Crystals of space group Pm that contain germanium: net spin moments per atom

The following table gives the net spin moments per atom of 10 crystals of space group Pm that contain germanium. The values are results of PBEsol calculations carried out in GPAW. The mean atomic mass is fixed by the composition and is not an outcome of the calculations.

```json
[
  {"crystal": "VNi2Pd3SiGe2", "mean atomic mass (u)": 73.4, "net moment per atom (μB)": 0.15},
  {"crystal": "Co2NiRuGe4", "mean atomic mass (u)": 71.0, "net moment per atom (μB)": 0.11},
  {"crystal": "CoRu3Si2Ge2", "mean atomic mass (u)": 70.4, "net moment per atom (μB)": 0.07},
  {"crystal": "Co3Pd3Si2Ge", "mean atomic mass (u)": 69.4, "net moment per atom (μB)": 0.22},
  {"crystal": "VNi2Pd3Si2Ge", "mean atomic mass (u)": 68.5, "net moment per atom (μB)": 0.16},
  {"crystal": "Co3IrSi3Ge", "mean atomic mass (u)": 65.7, "net moment per atom (μB)": 0.06},
  {"crystal": "Co3NiGe2", "mean atomic mass (u)": 63.5, "net moment per atom (μB)": 0.27},
  {"crystal": "VCo8Si2Ge", "mean atomic mass (u)": 54.3, "net moment per atom (μB)": 0.19},
  {"crystal": "Co8Si3Ge", "mean atomic mass (u)": 52.4, "net moment per atom (μB)": 0.15},
  {"crystal": "ZnCd2CuGe2O8", "mean atomic mass (u)": 44.8, "net moment per atom (μB)": 0.07}
]
```

Between mean atomic mass and net spin moment per atom the table reveals no consistent trend. Of the crystals in the table, Co3NiGe2 has the largest net spin moment per atom, at 0.27 μB, and Co3IrSi3Ge the smallest, at 0.06 μB. For CoRu3Si2Ge2 and Co3Pd3Si2Ge the mean atomic mass is nearly equal (70.4 u, 69.4 u), while the net spin moment per atom differs markedly (0.07 μB, 0.22 μB).